For 18 crystals that contain silicon the calculated effective electron mass and effective hole mass are given below. The calculations used r2SCAN and were run in Quantum ESPRESSO. Structural relaxation was done beforehand with PBEsol. The mean atomic mass needs no calculation, since it follows from the formula of each crystal.

| crystal | structure | electron mass (mₑ) | mean atomic mass (u) | hole mass (mₑ) |
|---|---|---|---|---|
| SiS2 | P4_12_12 | 0.615 | 30.7 | 0.7 |
| HfPtSi | half-Heusler | 1.110 | 133.9 | 0.4 |
| SiO2 | P4_12_12 | 0.532 | 20.0 | 1.8 |
| Si2N2O | Cmc2_1 | 0.443 | 20.0 | 2.4 |
| SiO2 | I-42d | 0.540 | 20.0 | 3.2 |
| ZnSiCS | P3m1 | 0.357 | 34.4 | 0.6 |
| HfSiC2 | P3m1 | 0.320 | 57.6 | 0.9 |
| SiC | P3m1 | 0.346 | 20.0 | 0.5 |
| SiO2 | rutile | 0.418 | 20.0 | 1.2 |
| YScSi2O7 | C2 | 1.823 | 27.5 | 2.4 |
| ZnSiN2 | P3m1 | 0.239 | 30.4 | 0.7 |
| SiC7 | P-43m | 0.395 | 14.0 | 0.4 |
| SiC | zinc blende | 0.289 | 20.0 | 0.5 |
| Si3C5 | P-43m | 0.657 | 18.0 | 0.4 |
| TiSiC2 | P6_3mc | 0.389 | 25.0 | 0.8 |
| SiC | P6_3mc | 0.344 | 20.0 | 0.6 |
| ZnSiO3 | Pnma | 0.319 | 28.3 | 2.1 |
| HfSiC2 | P6_3mc | 0.312 | 57.6 | 0.4 |

YScSi2O7 has the largest effective electron mass here, at 1.823 mₑ, and ZnSiN2 the smallest, at 0.239 mₑ. In this table I see no clear relation between effective electron mass and effective hole mass. Although SiO2 (P4_12_12) and SiO2 (I-42d) share nearly the same effective electron mass (0.532 mₑ, 0.540 mₑ), they differ clearly in effective hole mass (1.8 mₑ, 3.2 mₑ).